## Calculated density and minimum direct gap of crystals that contain gallium

Using VASP at the PBEsol level, we calculated the density and minimum direct gap of 9 crystals that contain gallium. The results are tabulated below.

```
crystal	structure	density (g/cm³)	minimum direct gap (eV)
Ga3In5P8	C2	4.8	0.56
Al4Ga2As5P	P3m1	4.0	0.99
AlGa7Sb8	P-4m2	5.4	0.15
ScGaSi2O7	C2	3.9	4.15
Ga2SbP	P-4m2	5.0	0.26
YGa3InN5	Imm2	7.2	0.80
Al6GaP7	I-4m2	2.6	1.48
Ga3In2N5	R-3m	7.9	0.78
Al4GaP5	R3m	2.7	2.10
```

As a rule, though not in every case, the density is lower where the minimum direct gap is larger. For ScGaSi2O7 and Al6GaP7 the pattern is reversed: ScGaSi2O7 has the larger minimum direct gap (4.15 eV vs 1.48 eV) but the higher density (3.9 g/cm³ vs 2.6 g/cm³). The density ranges from 2.6 g/cm³ for Al6GaP7 to 7.9 g/cm³ for Ga3In2N5.